Results for crystals that contain titanium: mean nearest-neighbour distance and density

Calculations with PBEsol, carried out in Quantum ESPRESSO, gave the mean nearest-neighbour distance and density of 7 crystals that contain titanium shown in the table. Unlike the other columns, the mean atomic mass was derived from the chemical formula rather than from the calculations.

| crystal | mean atomic mass (u) | mean nearest-neighbour distance (Å) | density (g/cm³) |
|---|---|---|---|
| TiGeO4 (P2_1/c) | 30.7 | 1.90 | 5.15 |
| KLaTi2O6 (Amm2) | 37.0 | 2.08 | 5.23 |
| HfTi2GeO8 (P3) | 39.6 | 1.79 | 2.69 |
| Ti9Se2 (Pbam) | 53.5 | 2.62 | 5.55 |
| PbTiO3 (I4/mcm) | 60.6 | 2.10 | 8.36 |
| TiRh (P4/nmm) | 75.4 | 2.50 | 8.36 |
| TiTa (P4/nmm) | 114.4 | 2.80 | 11.08 |

The mean nearest-neighbour distance tended to be larger where the density was higher, with some exceptions. The trend was broken by PbTiO3 and Ti9Se2: although the density was higher for PbTiO3 (8.36 g/cm³) than for Ti9Se2 (5.55 g/cm³), the mean nearest-neighbour distance of PbTiO3 was smaller, at 2.10 Å against 2.62 Å. The mean nearest-neighbour distance was largest for TiTa (2.80 Å) and smallest for HfTi2GeO8 (1.79 Å).